We calculate the formation energy, mean nearest-neighbour distance and density of states near the Fermi level of 7 crystals that contain scandium with rSCAN, using VASP 6.6.1, and collect the results in the table below.

| crystal | structure | formation energy (eV/atom) | mean nearest-neighbour distance (Å) | DOS within 0.2 eV of the Fermi level (states/eV per atom) |
|---|---|---|---|---|
| Sc3HfN4 | Pm-3m | −2.2426 | 2.247 | 0.1 |
| MgScAu2 | Heusler | −0.7882 | 2.880 | 0.5 |
| Sc3AlC | Pm-3m | −0.7347 | 2.438 | 0.1 |
| MgScZn2 | Heusler | −0.3360 | 2.828 | 0.3 |
| MgScAg2 | Heusler | −0.2782 | 2.905 | 0.6 |
| MgScCu2 | Heusler | −0.2049 | 2.746 | 0.6 |
| ScTa | P-3m1 | 0.2191 | 3.012 | 1.1 |

The data show a broad trend in which the mean nearest-neighbour distance is larger where the density of states near the Fermi level is higher. MgScCu2 departs from this trend: its density of states near the Fermi level is higher than that of MgScAu2 (0.6 states/eV per atom against 0.5 states/eV per atom), yet its mean nearest-neighbour distance is smaller (2.746 Å against 2.880 Å). Along MgScCu2 2.746 Å, MgScAg2 2.905 Å, MgScAu2 2.880 Å, one element descends its group, while the mean nearest-neighbour distance follows no consistent direction.